# Calculated minimum direct gaps for crystals that contain arsenic

Below, the table shows the minimum direct gaps of 12 crystals that contain arsenic, as we calculate them with PW91 in VASP. Before these calculations, we relax the crystal structures with PBEsol. We do not calculate the mean atomic mass. We take it from the formula of each crystal.

| crystal | structure | mean atomic mass (u) | minimum direct gap (eV) |
|---|---|---|---|
| CdAs | Pbca | 93.67 | 0.377 |
| In3AsP2 | P3m1 | 80.22 | 0.216 |
| CaMg2BiAs | P3m1 | 74.52 | 0.613 |
| FeAs4 | C2/c | 71.11 | 0.326 |
| GaAlAs2 | Cm | 61.64 | 1.130 |
| Al3SbAs2 | P3m1 | 58.76 | 0.753 |
| TaAsO4 | Cmmm | 53.31 | 1.079 |
| YAlAsN | P3m1 | 51.20 | 2.289 |
| Al6SbAs3P2 | P31m | 47.53 | 1.733 |
| Al2Ga4AsP5 | Pmm2 | 46.89 | 1.582 |
| ScAlAsN | P3m1 | 40.22 | 1.678 |
| Al2AsP | R3m | 39.96 | 2.223 |

The mean atomic mass and the minimum direct gap mostly move in opposite directions: a higher mean atomic mass usually comes with a smaller minimum direct gap. YAlAsN does not follow this trend. Its mean atomic mass is higher than that of ScAlAsN (51.20 u against 40.22 u), but its minimum direct gap is larger (2.289 eV against 1.678 eV). Of all the crystals here, YAlAsN shows the largest minimum direct gap, at 2.289 eV, while In3AsP2 shows the smallest minimum direct gap, at 0.216 eV.